# Band gap and minimum optical phonon frequency of crystals that contain oxygen

This data set contains 12 crystals that contain oxygen. For each, SIESTA with LDA provides the calculated band gap and minimum optical phonon frequency.

| crystal | structure | band gap (eV) | min. optical phonon at Γ (cm⁻¹) |
|---|---|---|---|
| Sr2ZrSnO6 | I4/m | 4.01 | −74 |
| HfTiSO | P3m1 | 0.00 | 171 |
| Mg2ZnCdO4 | P4/mmm | 0.34 | 117 |
| WGeO4 | P4/mmm | 0.00 | 139 |
| KGaSeO | Pmm2 | 0.00 | 59 |
| ZnSnO2 | I4mm | 1.25 | 158 |
| RhO2 | rutile | 0.00 | 127 |
| LiScBi2O7 | C2 | 0.66 | 43 |
| PbBiClO2 | Cmcm | 1.78 | 73 |
| KInO2 | R-3m | 0.56 | −125 |
| InSb2BrO4 | P4/mmm | 0.67 | 64 |
| Pb2SeO | P-4m2 | 0.00 | −163 |

The band gap varies without any clear dependence on the minimum optical phonon frequency. The table's highest minimum optical phonon frequency belongs to HfTiSO (171 cm⁻¹), its lowest to Pb2SeO (−163 cm⁻¹).

LDA usually gives band gaps smaller than measured values. A negative value in the phonon table marks an imaginary frequency, and an imaginary frequency shows that the structure is not stable in this form.